**Calculated transverse speed of sound and maximum zone-centre phonon frequency without LO shift of crystals that contain aluminium**

Calculated values of transverse speed of sound and maximum zone-centre phonon frequency without LO shift for 11 crystals that contain aluminium are collected in the table. All calculations used PW91 and were run in SIESTA.

\begin{tabular}{lrrr}
\hline
crystal & structure & transverse speed of sound (km/s) & max. phonon at Γ, no LO shift (cm⁻¹) \\
\hline
ScAlO3 & R3c & 5.06 & 682 \\
Al3P2N & I-4m2 & 4.68 & 523 \\
AlInO3 & R-3c & 3.95 & 693 \\
AlInO3 & R3m & 3.94 & 636 \\
Al4As3P & Cm & 3.59 & 407 \\
LiZnAlF6 & P312 & 3.31 & 539 \\
AlIr & CsCl type & 2.65 & 294 \\
Al2CuAg & Imm2 & 2.48 & 325 \\
AlIn2SbAs2 & I-4m2 & 2.28 & 322 \\
AlIn3BiAs3 & Amm2 & 2.01 & 286 \\
LuZnAlPd & F-43m & 1.77 & 217 \\
\hline
\end{tabular}

The lowest transverse speed of sound, 1.77 km/s, belongs to LuZnAlPd, and the highest, 5.06 km/s, to ScAlO3. Ordered by transverse speed of sound, the crystals fall roughly into the same order of maximum zone-centre phonon frequency without LO shift. The trend does not hold for Al3P2N relative to AlInO3 (R3m). The transverse speed of sound is higher for Al3P2N (4.68 km/s) than for AlInO3 (R3m) (3.94 km/s), while the maximum zone-centre phonon frequency without LO shift is lower for Al3P2N (523 cm⁻¹) than for AlInO3 (R3m) (636 cm⁻¹).

The calculations leave open whether each of these crystals can be made, and several exist only as theoretical structures.